Crystals with the fcc structure: density and lattice parameter a

This update covers 10 crystals with the fcc structure, with the density and lattice parameter a of each calculated with PBEsol+D4 in GPAW 26.7.0.

| crystal | density (g/cm³) | a (Å) |
|---|---|---|
| In | 7.73 | 4.621 |
| Zn | 7.89 | 3.804 |
| Sb | 8.03 | 4.653 |
| Cu | 9.45 | 3.548 |
| Ag | 11.05 | 4.018 |
| Pd | 12.31 | 3.858 |
| Rh | 12.78 | 3.767 |
| Hf | 13.80 | 4.412 |
| Pt | 21.87 | 3.898 |
| Ir | 23.13 | 3.807 |

Of the crystals in the table, Sb has the largest lattice parameter a, at 4.653 Å, and Cu the smallest, at 3.548 Å. We see no clear relation between the density and the lattice parameter a in this table. Zn and Sb have almost the same density (7.89 g/cm³ and 8.03 g/cm³), but their lattice parameter a differs clearly, 3.804 Å against 4.653 Å.